### Band gap, density and volume per atom in crystals that contain arsenic

None of the numbers in this table were measured. They are the band gap, density and volume per atom of 13 crystals that contain arsenic, computed with r2SCAN+D3(BJ) in GPAW.

| crystal | structure | band gap (eV) | density (g/cm³) | volume per atom (Å³) |
|---|---|---|---|---|
| GaAlAs2 | P4/mmm | 0.00 | 5.6 | 18.3 |
| As4SeS | Pc | 0.00 | 5.2 | 22.0 |
| InAs | wurtzite | 0.23 | 5.6 | 27.9 |
| AlGa3Sb2As2 | Cm | 0.35 | 5.1 | 25.4 |
| GaAs | wurtzite | 1.08 | 5.3 | 22.6 |
| Al4SbAs2P | Cm | 1.20 | 3.6 | 23.5 |
| BAs | wurtzite | 1.32 | 5.3 | 13.5 |
| Al2GaSbAs2 | I-4m2 | 1.41 | 4.4 | 24.6 |
| Ga3As2P | Imm2 | 1.48 | 5.0 | 21.8 |
| As2TeS2 | I4_1md | 1.57 | 4.1 | 27.5 |
| CaMg2As2 | P-3m1 | 1.65 | 3.5 | 22.9 |
| AlGa2As2P | I-4m2 | 1.80 | 4.4 | 21.8 |
| TiAs2O6F2 | P-3m1 | 2.86 | 3.7 | 13.6 |

Crystals with a larger band gap tend to have a lower density. The tendency does not hold everywhere. Compared with Al4SbAs2P, AlGa2As2P has a larger band gap (1.80 eV against 1.20 eV) but a higher density (4.4 g/cm³ against 3.6 g/cm³).